### Computed volume per atom and density of crystals that contain platinum

Calculated values of volume per atom and density follow for 14 crystals that contain platinum. Method: PBEsol. Program: VASP. Mean atomic mass is included for reference. It is derived from the formula alone.

| crystal | structure | mean atomic mass (u) | volume per atom (Å³) | density (g/cm³) |
|---|---|---|---|---|
| Co2Ni3Pt3 | Pmmm | 109.90 | 12.302 | 14.835 |
| ScAgPt3O8 | R3m | 66.62 | 12.392 | 8.927 |
| Al3CoPtRh | Immm | 72.98 | 12.945 | 9.361 |
| PtRuRe2Si2 | Pmn2_1 | 120.79 | 13.632 | 14.714 |
| CoPtSiGe | Pm | 88.68 | 13.695 | 10.753 |
| Al8Pt5Ru3 | Pm-3m | 93.40 | 13.716 | 11.308 |
| CoNiPtSi6 | P3m1 | 53.47 | 13.752 | 6.456 |
| PdPtSi2 | Pmn2_1 | 89.42 | 14.719 | 10.088 |
| AgPtMo2 | Pmm2 | 123.71 | 15.240 | 13.480 |
| Al3Pt | P4/mmm | 69.01 | 15.301 | 7.489 |
| CoPtMo2Si2 | R-3m | 83.68 | 15.702 | 8.850 |
| ZrTaZnPt | P4mm | 133.16 | 16.995 | 13.011 |
| PdPtSn8 | C222 | 125.12 | 23.539 | 8.826 |
| GdPtBi | P4_2/mmc | 187.10 | 25.817 | 12.035 |

Crystals with a higher density mostly have a higher mean atomic mass as well. CoPtSiGe and PdPtSn8 do not fit. With 10.753 g/cm³ against 8.826 g/cm³, CoPtSiGe has the higher density. Its mean atomic mass, 88.68 u, is nonetheless lower than that of PdPtSn8, 125.12 u. Density is mean atomic mass divided by volume per atom. PdPtSn8 has the heavier atoms, but its volume per atom is 23.539 Å³, against 13.695 Å³ for CoPtSiGe. That makes PdPtSn8 the less dense one. With 8.927 g/cm³ and 8.826 g/cm³, ScAgPt3O8 and PdPtSn8 match in density. In mean atomic mass they differ, at 66.62 u and 125.12 u.